### Table of formation energy and mean nearest-neighbour distance for crystals that contain hafnium

For each of 12 crystals that contain hafnium, the table records the formation energy and mean nearest-neighbour distance as calculated with PBEsol in VASP.

```
crystal                formation energy (eV/atom)  mean nearest-neighbour distance (Å)
HfAgSn (half-Heusler)                       0.194                               2.8534
HfGe5Pb4 (I-4)                              0.359                               2.6817
HfPt2Si (P2_1/m)                           −0.874                               2.4534
ZrHfTa2NbC5 (Imm2)                         −0.808                               2.2351
SrCaHf2O6 (P4/mmm)                         −3.411                               2.2077
HfTa5N6 (P-6m2)                            −1.380                               2.1944
Hf2Mo3N5 (R-3m)                            −0.948                               2.1788
HfTaN (P31m)                               −1.259                               2.1772
HfMoO4 (P4/mmm)                            −2.667                               2.1425
BaHfGa2O6 (I-42m)                          −2.435                               2.0670
Hf3SiGe2N8 (C2/m)                          −0.929                               1.9906
HfTi2VO8 (Cmmm)                            −3.054                               1.9416
```

At one end of the range stands HfGe5Pb4, with a formation energy of 0.359 eV/atom. At the other stands SrCaHf2O6, with −3.411 eV/atom. As a rule, though not without exceptions, the crystals whose mean nearest-neighbour distance is larger also have the higher formation energy.

One exception is SrCaHf2O6: its mean nearest-neighbour distance of 2.2077 Å is larger than the 1.9906 Å of Hf3SiGe2N8, but its formation energy, −3.411 eV/atom, is lower than that of Hf3SiGe2N8, −0.929 eV/atom. Crystals that contain oxygen, 4 in number, show a mean formation energy of −2.892 eV/atom, compared with −0.706 eV/atom for the rest. The mean nearest-neighbour distances of Hf2Mo3N5 and HfMoO4, 2.1788 Å and 2.1425 Å, are nearly equal, whereas their formation energies, −0.948 eV/atom and −2.667 eV/atom, are distinctly apart.